Calculated mean nearest-neighbour distance and density of crystals of space group Pbca

For 6 crystals of space group Pbca, the mean nearest-neighbour distance and density were calculated with r2SCAN+rVV10, using the unnamed plane-wave code, and the results are collected in the table. The column of mean atomic mass comes from the formula, not from the calculations.

\begin{tabular}{lrrr}
\hline
crystal & mean nearest-neighbour distance (Å) & density (g/cm³) & mean atomic mass (u) \\
\hline
H4SeC7 & 1.23 & 2.054 & 14 \\
CuF2 & 1.91 & 5.296 & 34 \\
AgF2 & 2.08 & 5.953 & 49 \\
PdS2 & 2.17 & 4.955 & 57 \\
NiSe2 & 2.44 & 7.050 & 72 \\
ZnSb & 2.65 & 6.463 & 94 \\
\hline
\end{tabular}

No crystal here exceeds ZnSb in mean nearest-neighbour distance, which reaches 2.65 Å, and none falls below H4SeC7, which comes to 1.23 Å. Here the mean atomic mass and the mean nearest-neighbour distance put the crystals in one and the same order, without a single exchange of places.